# Worked example: defect formation energy, maximum shift of a host atom and outward shift of the neighbours for point defects in crystals that contain selenium

The table lists 6 point defects in crystals that contain selenium together with their defect formation energy, maximum shift of a host atom and outward shift of the neighbours. All values were calculated with PBEsol in Quantum ESPRESSO.

| crystal | crystal structure | defect | defect formation energy (eV) | max. shift of a host atom (Å) | mean outward shift of neighbours (Å) |
|---|---|---|---|---|---|
| Zr2CuSe4 | spinel | Cu-on-Se antisite, cell of 28 atoms | 3.9 | 0.09 | 0.03 |
| Cr2CdSe4 | spinel | Cr vacancy, cell of 27 atoms | 2.8 | 0.09 | 0.07 |
| Pb5SeS4 | R-3m | Pb vacancy (site 1 of 3), cell of 29 atoms | 2.2 | 0.14 | 0.08 |
| Pb2SeS | Pmmm | Se vacancy, +0.75% biaxial strain in the (100) plane, cell of 31 atoms | 2.1 | 0.11 | −0.10 |
| CdCu2SnSe4 | I-42m | Se-on-Cu antisite, cell of 32 atoms | 1.5 | 1.45 | 0.28 |
| Cd2TeSe | R3m | Se-on-Te antisite, cell of 28 atoms | −0.4 | 0.14 | −0.14 |

Compare any two crystals in the table. In most cases, the one with the higher defect formation energy has the smaller maximum shift of a host atom. An example against the trend is the Pb vacancy in Pb5SeS4 compared with the Se vacancy in Pb2SeS. With 2.2 eV against 2.1 eV, the Pb vacancy in Pb5SeS4 has the higher defect formation energy. Its maximum shift of a host atom, however, is larger: 0.14 Å against 0.11 Å. Split the table into two groups. The 3 crystals that contain cadmium have a mean defect formation energy of 1.3 eV. The others have a mean of 2.7 eV. The defect formation energy ranges from −0.4 eV for the Se-on-Te antisite in Cd2TeSe to 3.9 eV for the Cu-on-Se antisite in Zr2CuSe4. So the Cu-on-Se antisite in Zr2CuSe4 has the highest value, and the Se-on-Te antisite in Cd2TeSe has the lowest. We consider neutral defects only. Each energy assumes that atoms are exchanged with the pure elements.